## Comparing minimum direct gap, volume per atom and lattice thermal conductivity at 300 K across crystals that contain gallium

The following table covers 12 crystals that contain gallium. It shows their calculated minimum direct gap, volume per atom and lattice thermal conductivity at 300 K, obtained with r2SCAN in the unnamed plane-wave code.

| crystal | minimum direct gap (eV) | volume per atom (Å³) | lattice thermal conductivity at 300 K (W/(m K)) |
|---|---|---|---|
| GaIn4As2P3 (Imm2) | 0.640 | 25.650 | 20.44 |
| Ga3As2P (I-4m2) | 1.377 | 21.880 | 36.45 |
| Ga3In2As2P3 (R3m) | 0.588 | 23.429 | 19.74 |
| Ga3In2N5 (I-4m2) | 0.862 | 12.945 | 76.79 |
| AlGa2In2P5 (R3m) | 1.314 | 22.458 | 32.72 |
| AlGa4N5 (R3m) | 2.505 | 11.184 | 126.19 |
| Al3Ga3AsP5 (P3m1) | 1.848 | 20.801 | 46.92 |
| AlGaIn2P4 (P-4m2) | 1.744 | 22.933 | 38.96 |
| AlGaSbP (P3m1) | 0.693 | 24.454 | 32.36 |
| Al2Ga2InAs5 (Imm2) | 1.178 | 23.872 | 20.83 |
| Al2GaInP4 (P-4m2) | 1.996 | 21.674 | 33.09 |
| MgGaInO4 (Imma) | 2.927 | 11.573 | 15.84 |

Compare the columns for volume per atom and minimum direct gap. Where the volume per atom is larger, the minimum direct gap is mostly smaller. AlGaIn2P4 and Ga3In2N5 go against this tendency. AlGaIn2P4 has the larger volume per atom of the two (22.933 Å³ and 12.945 Å³), but its minimum direct gap of 1.744 eV is larger than that of Ga3In2N5, which is 0.862 eV.

The largest volume per atom in this set belongs to GaIn4As2P3, and the smallest volume per atom belongs to AlGa4N5. Their values are 25.650 Å³ and 11.184 Å³. Of the crystals in the table, 8 contain phosphorus. These have a mean volume per atom of 22.910 Å³. The other crystals have a mean of 14.893 Å³.